For 15 crystals of space group Imm2, the longitudinal speed of sound and transverse speed of sound were calculated in VASP 6.6.1 at the PBEsol level and are listed below.

| crystal | longitudinal speed of sound (km/s) | transverse speed of sound (km/s) |
|---|---|---|
| CuSi2P3 | 7.348 | 4.11 |
| Al2GaP3 | 7.144 | 4.04 |
| Ga2InN3 | 6.553 | 3.59 |
| AgSi2P3 | 6.341 | 3.32 |
| AuSi2P3 | 5.704 | 3.01 |
| Al3In2As3P2 | 5.324 | 2.93 |
| Na5LiS3 | 5.208 | 2.82 |
| Ga2InAs2P | 4.853 | 2.76 |
| Mg2Zn2CdO5 | 5.955 | 2.66 |
| Zn3SeS2 | 5.023 | 2.64 |
| In5Sb3As2 | 3.689 | 1.99 |
| MgZn2Cd2Te5 | 3.478 | 1.73 |
| MgHg2S3 | 3.699 | 1.66 |
| MgCdHgTe3 | 3.127 | 1.50 |
| CdHg4Se5 | 3.067 | 1.39 |

At the top of the transverse speed of sound range sits CuSi2P3 with 4.11 km/s. At the bottom is CdHg4Se5 with 1.39 km/s. Where transverse speed of sound is higher, longitudinal speed of sound is usually higher too. Compare Al3In2As3P2 with Mg2Zn2CdO5. The transverse speed of sound of Al3In2As3P2 is higher (2.93 km/s against 2.66 km/s), yet its longitudinal speed of sound (5.324 km/s) is lower than that of Mg2Zn2CdO5 (5.955 km/s). Transverse speed of sound decreases at every step of the series CuSi2P3 4.11 km/s, AgSi2P3 3.32 km/s, AuSi2P3 3.01 km/s, where a single element moves down its group.